### Crystals of space group P-6m2 compared by elastic constant C11 and elastic constant C12

We calculated the elastic constant C11 and elastic constant C12 of 9 crystals of space group P-6m2 with r2SCAN, using the unnamed code, and list them in the table.

```
crystal     C11 (GPa)  C12 (GPa)
RbPb2AsBr2      40.64      23.17
RbSn2AsBr2      39.17      24.33
RbGe2AsBr2      45.41      26.00
La3ScGe3       104.13      54.94
Y2Sc2Si3       109.51      64.66
ScAlBi2O6      195.92     142.65
TaCo6W         501.15     200.05
VWC2           597.40     212.80
WMo2C3         674.04     228.22
```

Among these crystals, RbPb2AsBr2 has the lowest elastic constant C12, 23.17 GPa, and WMo2C3 the highest, 228.22 GPa. On the whole, the elastic constant C11 is higher where the elastic constant C12 is higher, although the rule is not strict. Not every pair fits, however. Compared with RbPb2AsBr2, RbSn2AsBr2 has the higher elastic constant C12, 24.33 GPa against 23.17 GPa, and still its elastic constant C11 of 39.17 GPa is lower than the 40.64 GPa of RbPb2AsBr2.